**Computed band gaps of crystals of space group R3m**

This table collects calculated band gaps for 8 crystals of space group R3m. The method throughout is PBEsol, and the program is FLEUR. All structures were first relaxed with r2SCAN. Only then were the listed properties calculated, with a different method. Unlike the other columns, the mean atomic mass was not calculated but simply taken from the formula. Calculations of this kind do not show whether all of these crystals can be made. Some of them exist only on paper.

```
crystal       band gap (eV)  mean atomic mass (u)
GaInSb2                0.00                 107.0
Ta2Co9Mo               0.00                  82.4
Ta2Nb2VC5              0.00                  65.9
Cs2Rb2Au7Sn2           0.00                 157.9
Y3AlInN5               0.93                  47.9
MgZnO2                 1.63                  30.4
CsKNb2O6               2.81                  45.4
CsRbLiInCl6            3.26                  55.3
```

Averaged over the 3 crystals that contain caesium, the band gap is 2.02 eV, compared with 0.51 eV for the rest. The band gap and the mean atomic mass tend to run in opposite directions here. Where the band gap is larger, the mean atomic mass is mostly lower. One exception is CsRbLiInCl6. Its band gap is larger than that of MgZnO2 (3.26 eV against 1.63 eV), yet its mean atomic mass is higher (55.3 u against 30.4 u).